### Band gaps of crystals that contain aluminium

We calculated the band gaps of 14 crystals that contain aluminium with PW91, using PySCF. The results are shown in the table below. The crystal structures used here were relaxed beforehand with a different method, PBEsol. We should keep in mind that the mean atomic mass is not a calculated result. It is simply read off from the formula.

```
crystal	mean atomic mass (u)	band gap (eV)
Nb3Al (Pm-3n)	76.43	0.000
GaAlSb2 (P3m1)	85.06	0.199
BaAl2SnO6 (R32)	40.60	0.404
Al2In2SbAs3 (Pmm2)	78.77	0.476
Al3GaSb4 (P-43m)	79.71	0.500
AlGa3As2P2 (P3m1)	55.99	0.864
Al4SbAs2P (Pmm2)	51.31	0.971
InAlN2 (P3m1)	42.45	0.995
BaTiAl2O6 (R32)	33.52	1.554
AlAs (wurtzite)	50.95	1.789
BaZrAl2O6 (R32)	37.85	3.135
BaHfAl2O6 (R32)	46.58	3.285
LaAlO3 (cubic perovskite)	42.78	3.361
Al2O3 (R-3c)	20.39	6.127
```

As a rule, crystals with a higher mean atomic mass have a smaller band gap, though the rule does not hold in every case. Al4SbAs2P does not follow this pattern. Its mean atomic mass of 51.31 u is higher than the 40.60 u of BaAl2SnO6, yet its band gap, 0.971 eV, is larger than that of BaAl2SnO6 (0.404 eV). A simple series shows a clear trend. In BaTiAl2O6 1.554 eV, BaZrAl2O6 3.135 eV, BaHfAl2O6 3.285 eV, one element is replaced by the next one down its group, and each replacement raises the band gap. The crystal with the largest band gap is Al2O3 (6.127 eV), and the one with the smallest band gap is Nb3Al (0.000 eV).